## Calculated density, maximum zone-centre phonon frequency without LO shift and shear modulus of crystals that contain antimony

The table below lists the density, maximum zone-centre phonon frequency without LO shift and shear modulus of 7 crystals that contain antimony, calculated with PET-MAD-S 1.6 in UPET.

```
crystal           density (g/cm³)  max. phonon at Γ, no LO shift (cm⁻¹)  shear modulus (GPa)
Al2GaBSb4 (Cm)               4.93                                515.90                 36.7
Al4SbAs2P (Pmm2)             3.58                                407.95                 37.7
Al3SbAs2 (P3m1)              3.90                                368.21                 34.5
AlSb (wurtzite)              4.18                                327.61                 27.2
Al3GaInSb5 (R3m)             4.77                                318.93                 25.1
In5Sb2As2P (R3m)             5.46                                313.04                 23.4
In5Sb3AsP (R3m)              5.48                                301.13                 21.8
```

Of the crystals in the table, In5Sb3AsP has the highest density (5.48 g/cm³) and Al4SbAs2P the lowest (3.58 g/cm³). In most cases, a higher shear modulus is accompanied by a lower density. The tendency does not hold for Al2GaBSb4 and AlSb. The shear modulus is 36.7 GPa for Al2GaBSb4 and 27.2 GPa for AlSb, but the density of Al2GaBSb4, 4.93 g/cm³, is higher than the 4.18 g/cm³ of AlSb. The 3 crystals that contain indium have a mean density of 5.24 g/cm³, against 4.15 g/cm³ for the remaining crystals.